### Transverse speed of sound, band gap and volume per atom of crystals of space group P-3m1 that contain oxygen

The table below lists the transverse speed of sound, band gap and volume per atom of 7 crystals of space group P-3m1 that contain oxygen, calculated with PBEsol in VASP.

| crystal | transverse speed of sound (km/s) | band gap (eV) | volume per atom (Å³) |
|---|---|---|---|
| K3NaS2O8 | 2.8 | 5.5 | 14.495 |
| ScAlCu2O4 | 3.4 | 1.9 | 11.276 |
| MgZn2O3 | 3.7 | 1.8 | 9.614 |
| ScGaCu2O4 | 3.1 | 1.0 | 11.791 |
| ScInCu2O4 | 2.7 | 0.7 | 13.131 |
| GaCu2BiO4 | 1.9 | 0.6 | 13.649 |
| ScAl2GaO6 | 4.8 | 3.4 | 9.975 |

The transverse speed of sound is highest for ScAl2GaO6 (4.8 km/s) and lowest for GaCu2BiO4 (1.9 km/s). For most of the crystals, a higher transverse speed of sound goes together with a smaller volume per atom. Not all crystals follow this pattern. The transverse speed of sound is higher for K3NaS2O8 (2.8 km/s) than for ScInCu2O4 (2.7 km/s), whereas the volume per atom of K3NaS2O8 (14.495 Å³) is larger than that of ScInCu2O4 (13.131 Å³). Down the group, the transverse speed of sound decreases at each step: ScAlCu2O4 3.4 km/s, ScGaCu2O4 3.1 km/s, ScInCu2O4 2.7 km/s. Separating the 4 crystals that contain copper from the others gives mean values of the transverse speed of sound of 2.8 km/s and 3.8 km/s, respectively.